The following Fermi velocities values were obtained from Elk 10.4.9 calculations with WC. The set comprised 9 crystals that contain aluminium. Before these calculations, all structures were relaxed with PBE. The mean atomic mass column was taken from the formula, not from the calculations.

```
crystal	structure	mean atomic mass (u)	mean Fermi velocity (×10⁵ m/s)
TiAl3	I4/mmm	32	4.540
Mn3Al	Fm-3m	48	1.621
AlFe3	Fm-3m	49	2.464
AlNi3	Fm-3m	51	2.987
NbAl	P4/mmm	60	5.102
AlRu	CsCl type	64	5.391
AlRh	CsCl type	65	5.459
AlSn	WC type	73	11.939
Al2Au	antifluorite	84	10.939
```

Crystals with a higher Fermi velocity generally had a higher mean atomic mass as well. The trend did not hold for TiAl3 compared with AlFe3. Although TiAl3 had the higher Fermi velocity (4.540 ×10⁵ m/s versus 2.464 ×10⁵ m/s), its mean atomic mass (32 u) was lower than that of AlFe3 (49 u). The Fermi velocity was highest for AlSn (11.939 ×10⁵ m/s) and lowest for Mn3Al (1.621 ×10⁵ m/s).